The volume per atom and band gap given here for 9 crystals of space group P4_2/mcm were calculated, with LDA as the method and CP2K as the code. No calculation was needed for the mean atomic mass, which is given by the formula.

| crystal | volume per atom (Å³) | mean atomic mass (u) | band gap (eV) |
|---|---|---|---|
| Cs2TiAg2Te4 | 33.3 | 115.54 | 0.81 |
| GaInTeSe | 25.9 | 97.78 | 0.00 |
| Cs2TiAg2Se4 | 28.2 | 93.92 | 1.16 |
| Bi2O3 | 16.5 | 93.19 | 0.00 |
| Cs2TiAg2S4 | 25.5 | 73.07 | 1.37 |
| Sb2O3 | 14.7 | 58.30 | 0.00 |
| LaAl2BiO6 | 10.5 | 49.78 | 2.73 |
| Y2O3 | 15.1 | 45.16 | 0.43 |
| Sc2O3 | 12.5 | 27.58 | 0.39 |

The series Cs2TiAg2S4 1.37 eV, Cs2TiAg2Se4 1.16 eV, Cs2TiAg2Te4 0.81 eV replaces one element by the next heavier member of its group, and the band gap drops each time. In this table, the band gap and the mean atomic mass show no clear relation.

The calculations do not establish that all of these crystals can be made, and a few of them exist only on paper.